The table lists the density, mean nearest-neighbour distance and minimum direct gap of 7 crystals of two elements, calculated with SCAN in GPAW 26.7.0. The column of mean atomic mass is determined by the formula, not by the calculations.

\begin{tabular}{lrrrrr}
\hline
crystal & structure & density (g/cm³) & mean nearest-neighbour distance (Å) & minimum direct gap (eV) & mean atomic mass (u) \\
\hline
LiCl & wurtzite & 1.729 & 2.364 & 6.6 & 21 \\
CsF & rock salt & 4.647 & 3.005 & 6.2 & 76 \\
KI & rock salt & 3.142 & 3.527 & 4.6 & 83 \\
BP & zinc blende & 2.986 & 1.961 & 3.8 & 21 \\
BaSe & rock salt & 4.878 & 3.327 & 2.6 & 108 \\
CdS & wurtzite & 4.775 & 2.535 & 1.5 & 72 \\
Na3Sb & Fm-3m & 3.072 & 3.223 & 1.0 & 48 \\
\hline
\end{tabular}

Crystals with a higher mean atomic mass tend to have a larger mean nearest-neighbour distance as well. The trend does not hold for CsF and Na3Sb. Although the mean atomic mass of CsF is higher (76 u compared with 48 u), its mean nearest-neighbour distance is smaller, at 3.005 Å against 3.223 Å. The mean nearest-neighbour distance is largest for KI (3.527 Å) and smallest for BP (1.961 Å).